The band gap and effective hole mass of sheets that contain sulfur

This table lists the band gap and effective hole mass of 7 sheets that contain sulfur. All values were calculated with optB86b-vdW in VASP. Before these calculations, each structure was relaxed with PBE+D3(BJ).

| crystal | form | band gap (eV) | hole mass (mₑ) |
|---|---|---|---|
| MoS2 | 4 layers | 0.9 | 0.699 |
| ZrS2 | 3 layers | 0.9 | 0.270 |
| WMoSeS3 | 2 layers | 1.0 | 1.131 |
| HfS2 | 2 layers | 1.1 | 0.259 |
| SnS2 | 4 layers | 1.4 | 1.877 |
| Mo2Se3S | single layer | 1.6 | 0.655 |
| WSeS | single layer | 1.8 | 0.472 |

For SnS2 the effective hole mass is 1.877 mₑ. No crystal in the table goes above that. For HfS2 it is 0.259 mₑ, and none goes below. Look at the effective hole mass and band gap columns side by side. No clear trend appears in this set.